## Results for crystals that contain gallium: effective electron mass and effective hole mass

Calculations with LDA in FLEUR provided the effective electron mass and effective hole mass of 10 crystals that contain gallium, which are listed in the table below. All calculations start from structures relaxed beforehand with PBE+D3(BJ). The mean atomic mass follows from the chemical formula, so it does not depend on the calculations.

```
crystal	structure	electron mass (mₑ)	hole mass (mₑ)	mean atomic mass (u)
Ga3InSe4	P3m1	0.1	0.13	79.98
Ga3InSe3S	P3m1	0.1	0.19	74.12
GaBPN	P-6m2	0.2	0.22	31.38
GaIn3Se2S2	P3m1	0.1	0.24	79.53
GaInS2	R3m	0.1	0.25	62.17
GaInS2	P6_3mc	0.1	0.25	62.17
GaInS2	P-3m1	0.1	0.26	62.17
GaInS2	P-6m2	0.1	0.29	62.17
GaS	P6_3/mmc	0.2	0.34	50.89
AlGaO3	R3m	0.3	1.23	28.94
```

Of all entries, AlGaO3 shows the largest effective hole mass and Ga3InSe4 the smallest, with values of 1.23 mₑ and 0.13 mₑ. Crystals with a higher mean atomic mass tend to have a smaller effective hole mass. The trend does not hold for GaInS2 (P-3m1) and GaBPN. Although the mean atomic mass of GaInS2 (P-3m1) is higher, at 62.17 u compared with 31.38 u, its effective hole mass is larger: 0.26 mₑ against 0.22 mₑ.